This update covers 16 films with (100) faces, with the surface energy and density of states near the Fermi level of each calculated with PBE in GPAW 26.7.0.

```
crystal          crystal structure    film  surface energy (J/m²)  DOS within 0.2 eV of the Fermi level (states/eV per atom)
PtMo(100)                     Pmma   4.5 Å                    2.2                                                        1.3
TiNbSi2(100)                  Immm   3.6 Å                    1.9                                                        1.2
TiNi4W(100)                   C2/m   7.8 Å                    2.5                                                        1.1
Ti2Ni2SiGe(100)             Pmn2_1   7.4 Å                    2.3                                                        1.1
FeCoPd(100)                   I4mm   4.3 Å                    1.8                                                        0.9
CoCu(100)                     C2/m  12.3 Å                    1.5                                                        0.9
ZrAl3(100)                  I4/mmm   6.0 Å                    1.7                                                        0.7
Pt3W(100)                   I4/mmm   7.8 Å                    2.4                                                        0.6
Mo2AsP(100)                 Pmn2_1   5.0 Å                    1.7                                                        0.6
ScNbB2(100)                 Pmn2_1   4.7 Å                    2.5                                                        0.5
Al6Co(100)                    C2/m   8.6 Å                    0.9                                                        0.5
Al3In(100)                  I4/mmm   8.4 Å                    0.6                                                        0.5
HfIrSi2(100)                Pmn2_1  12.1 Å                    1.4                                                        0.4
NiPdSiGe(100)               Pmn2_1   6.7 Å                    1.3                                                        0.4
LiAl3(100)                  I4/mmm  10.1 Å                    0.9                                                        0.4
VWO4(100)                     Cmmm  13.3 Å                    0.8                                                        0.4
```

The 4 crystals that contain aluminium have a mean surface energy of 1.0 J/m², compared with 1.9 J/m² for the rest. On the whole, the surface energy follows the density of states near the Fermi level upward, although some crystals may not fit the trend. FeCoPd(100) and ScNbB2(100) go against this. The density of states near the Fermi level of FeCoPd(100) is higher (0.9 states/eV per atom versus 0.5 states/eV per atom), but its surface energy, 1.8 J/m², is lower than the 2.5 J/m² of ScNbB2(100).